Here are density of states near the Fermi level and substitution energy for 15 molybdenum-doped crystals. Every value was calculated with PBE, using Quantum ESPRESSO.

| crystal | crystal structure | defect | DOS within 0.4 eV of the Fermi level (states/eV per atom) | substitution energy (eV) |
|---|---|---|---|---|
| WN | WC type | Mo-doped, cell of 36 atoms | 0.534 | -0.63 |
| Ta | bcc | Mo-doped, cell of 32 atoms | 1.247 | -0.36 |
| V | bcc | Mo-doped, cell of 32 atoms | 1.578 | -0.32 |
| Nb | bcc | Mo-doped, cell of 32 atoms | 1.354 | -0.21 |
| Ru3Re | P6_3/mmc | Mo-doped, cell of 24 atoms | 0.747 | 0.05 |
| Ti | hcp | Mo-doped, cell of 36 atoms | 1.303 | 0.60 |
| V5Si3 | P6_3/mcm | Mo-doped, cell of 32 atoms | 0.968 | 0.62 |
| HfFe2 | cubic Laves | Mo-doped, cell of 24 atoms | 0.802 | 0.75 |
| ZrWC | P3m1 | Mo-doped, cell of 27 atoms | 0.509 | 0.80 |
| TaNbC2 | P-3m1 | Mo-doped, cell of 32 atoms | 0.421 | 1.07 |
| HfNbCN | R3m | Mo-doped, cell of 28 atoms | 0.331 | 1.44 |
| ZrHfW4 | F-43m | Mo-doped, cell of 24 atoms | 0.505 | 1.65 |
| TiSiN2 | R-3m | Mo-doped, cell of 28 atoms | 0.255 | 2.33 |
| Hf3NbN4 | Pm-3m | Mo-doped, cell of 32 atoms | 0.390 | 2.88 |
| TiN | I4/mmm | Mo-doped, +2.25% biaxial strain in the (001) plane, cell of 32 atoms | 0.456 | 2.99 |

Mostly, the crystals with a higher density of states near the Fermi level show a lower substitution energy. An exception shows up with Mo-doped Ti, whose density of states near the Fermi level of 1.303 states/eV per atom is higher than that of Mo-doped WN (0.534 states/eV per atom). Its substitution energy, 0.60 eV, is nonetheless higher than the -0.63 eV of Mo-doped WN.

The highest substitution energy in the table belongs to Mo-doped TiN at 2.99 eV, and the lowest to Mo-doped WN at -0.63 eV. Splitting the table, the 5 crystals that contain nitrogen average 1.80 eV in substitution energy, and the others 0.47 eV.

The defects are neutral, and their energies are for atoms exchanged with the pure elements.